Density and Young's modulus of crystals that contain zirconium

What follows are calculated density and Young's modulus for 11 crystals that contain zirconium. I did the calculations in VASP at the r2SCAN+rVV10 level.

| crystal | structure | density (g/cm³) | Young's modulus (GPa) |
|---|---|---|---|
| ZrHfSeS3 | P3m1 | 5.300 | 63.4 |
| ZrHfSn2Se4S4 | C2/m | 5.370 | 48.8 |
| BaZrO3 | cubic perovskite | 6.182 | 258.4 |
| Zr3SnO8 | R-3 | 6.250 | 271.5 |
| ZrC | rock salt | 6.581 | 419.8 |
| ZrSnO4 | P2_1/c | 6.663 | 280.7 |
| ZrSn3O8 | R-3 | 7.094 | 298.7 |
| Ba2ZrPbO6 | I4/m | 7.348 | 183.6 |
| Zr2Pd | I4/mmm | 8.058 | 139.8 |
| ZrNi3 | Cu3Au type | 8.707 | 182.2 |
| ZrHg3 | Cu3Au type | 13.531 | 79.3 |

I can't find any clear relation between density and Young's modulus in this table.